## Table of mean nearest-neighbour distance, density of states near the Fermi level and electron–phonon coupling constant for crystals of two elements

Unnamed-code calculations with r2SCAN gave the mean nearest-neighbour distance, density of states near the Fermi level and electron–phonon coupling constant of the 12 crystals of two elements in the table.

| crystal | structure | mean nearest-neighbour distance (Å) | DOS within 0.2 eV of the Fermi level (states/eV per atom) | electron–phonon coupling λ |
|---|---|---|---|---|
| AgAu | P3m1 | 2.88 | 0.26 | 0.203 |
| TaNb | CsCl type | 2.86 | 1.41 | 1.224 |
| TiAl | NiAs type | 2.84 | 1.06 | 0.792 |
| NaAu2 | P6/mmm | 2.80 | 0.23 | 0.217 |
| Ta3Mo5 | Im-3m | 2.77 | 0.48 | 0.237 |
| PtRh | P4/mmm | 2.74 | 1.70 | 0.514 |
| PdRh2 | Immm | 2.69 | 1.71 | 0.488 |
| Ti3Si | Pmmn | 2.68 | 0.68 | 0.418 |
| HfSi2 | P6_422 | 2.67 | 0.33 | 0.437 |
| IrRu2 | CdI2 type | 2.65 | 0.90 | 0.644 |
| HfC | rock salt | 2.32 | 0.12 | 0.189 |
| Ti2N | P-31m | 2.09 | 0.76 | 0.645 |

The electron–phonon coupling constant is largest for TaNb (1.224) and smallest for HfC (0.189). Crystals with a higher density of states near the Fermi level tend to have a larger electron–phonon coupling constant.

The tendency fails for PdRh2 compared with TiAl. Its density of states near the Fermi level is higher (1.71 states/eV per atom against 1.06 states/eV per atom), but its electron–phonon coupling constant is smaller (0.488 against 0.792). The same deviation occurs for PtRh and Ti2N. With 1.70 states/eV per atom against 0.76 states/eV per atom, PtRh has the higher density of states near the Fermi level, yet its electron–phonon coupling constant of 0.514 is smaller than the 0.645 of Ti2N.